Here are 11 crystals that contain rubidium with their volume per atom, effective electron mass and band gap, calculated with r2SCAN using the unnamed plane-wave code. As for the mean atomic mass, that is taken from the formula rather than calculated.

| crystal | volume per atom (Å³) | electron mass (mₑ) | band gap (eV) | mean atomic mass (u) |
|---|---|---|---|---|
| RbO (Immm) | 22.1 | 0.679 | 2.264 | 51 |
| RbK2Nb3O9 (P3m1) | 13.2 | 0.883 | 2.841 | 39 |
| Rb2Ag2SiGeO6 (C2) | 16.1 | 0.414 | 1.895 | 49 |
| RbBr (CsCl type) | 35.2 | 0.331 | 4.824 | 83 |
| Rb2SiI5Br (I4mm) | 39.9 | 0.310 | 0.530 | 101 |
| RbBiTe2 (P6_3/mmc) | 39.2 | 0.174 | 1.326 | 137 |
| RbGaSbH (P3m1) | 26.4 | 0.077 | 1.044 | 69 |
| Rb5AgTe3 (P-62m) | 49.2 | 0.286 | 1.413 | 102 |
| RbYSeO (Pmm2) | 30.3 | 0.419 | 1.198 | 67 |
| Rb2KBi (F-43m) | 43.3 | 0.103 | 0.691 | 105 |
| RbLiTa2O6 (R32) | 12.5 | 0.489 | 2.803 | 55 |

Broadly speaking, a crystal with a larger band gap also has a larger effective electron mass, but the pattern is not strict. Against this, RbBr has a larger band gap than RbO (4.824 eV against 2.264 eV), while its effective electron mass is smaller: 0.331 mₑ against 0.679 mₑ.

Comparing RbBiTe2 with Rb2SiI5Br also breaks the pattern. With 1.326 eV, RbBiTe2 has the larger band gap of the two (against 0.530 eV for Rb2SiI5Br), while its effective electron mass of 0.174 mₑ is smaller than the 0.310 mₑ of Rb2SiI5Br. Although RbK2Nb3O9 and RbLiTa2O6 are nearly matched in band gap (2.841 eV and 2.803 eV), their effective electron mass is quite different, 0.883 mₑ for RbK2Nb3O9 and 0.489 mₑ for RbLiTa2O6. Looking at band gap, RbBr comes out highest at 4.824 eV and Rb2SiI5Br lowest at 0.530 eV.